Computed minimum direct gaps for crystals that contain lanthanum

In this section I turn to 10 crystals that contain lanthanum. Their minimum direct gaps, as listed below, come from calculations with MS2 that I carried out in GPAW. The atomic positions and cell shapes are those obtained by an earlier relaxation with r2SCAN. The mean atomic mass is derived from the formula of each crystal and not from the calculations.

| crystal | structure | minimum direct gap (eV) | mean atomic mass (u) |
|---|---|---|---|
| LaLuSc2O6 | P-3m1 | 3.4 | 50.0 |
| LaYSc2O6 | P-3m1 | 3.6 | 41.4 |
| La2Ti2O7 | Fd-3m | 3.3 | 44.1 |
| NaLaHf2O6 | Amm2 | 4.2 | 61.5 |
| LaTaO4 | P-4m2 | 2.9 | 64.0 |
| LaCuO2 | R-3m | 2.7 | 58.6 |
| NaLaTi2O6 | P4/mmm | 2.6 | 35.4 |
| LaSc2AlO6 | P-3m1 | 3.5 | 35.2 |
| NaLaZr2O6 | Amm2 | 4.0 | 44.0 |
| NaLaHf2O6 | I-42m | 4.3 | 61.5 |

Of the crystals in the table, NaLaHf2O6 (I-42m) has the largest minimum direct gap, 4.3 eV, and NaLaTi2O6 the smallest, 2.6 eV. I can see no clear relation between mean atomic mass and minimum direct gap in this table. I find NaLaTi2O6 and LaSc2AlO6 almost equal in mean atomic mass (35.4 u and 35.2 u), yet far apart in minimum direct gap (2.6 eV and 3.5 eV). Averaged over the 4 crystals that contain sodium, the minimum direct gap is 3.8 eV. For the remaining crystals the mean is 3.2 eV. Some of these crystals exist only on paper, and calculations of this kind cannot settle whether all of them can be made.